**Single layers, with electron affinity and ionisation energy**

Calculated electron affinity and ionisation energy are tabulated for 9 single layers. Calculations were done with SCAN in GPAW. Prior to these calculations, all structures had been relaxed with r2SCAN.

```json
[
  {"crystal": "W2MoS6", "electron affinity (eV)": 4.348, "ionisation energy (eV)": 6.055},
  {"crystal": "BiClO", "electron affinity (eV)": 4.691, "ionisation energy (eV)": 7.744},
  {"crystal": "BiIO", "electron affinity (eV)": 4.801, "ionisation energy (eV)": 6.586},
  {"crystal": "BiBrO", "electron affinity (eV)": 4.865, "ionisation energy (eV)": 7.576},
  {"crystal": "Sn3Se4S2", "electron affinity (eV)": 5.238, "ionisation energy (eV)": 6.451},
  {"crystal": "HfTiSe2S2", "electron affinity (eV)": 5.438, "ionisation energy (eV)": 5.878},
  {"crystal": "GeSnSe4", "electron affinity (eV)": 5.641, "ionisation energy (eV)": 6.097},
  {"crystal": "ZrSeS", "electron affinity (eV)": 5.668, "ionisation energy (eV)": 6.874},
  {"crystal": "TiSeS", "electron affinity (eV)": 5.806, "ionisation energy (eV)": 6.700}
]
```

The ionisation energy and the electron affinity appear unrelated here. A mean electron affinity of 5.558 eV is found for the 5 crystals that contain selenium, against 4.676 eV for the rest. The largest electron affinity is found for TiSeS (5.806 eV), the smallest for W2MoS6 (4.348 eV).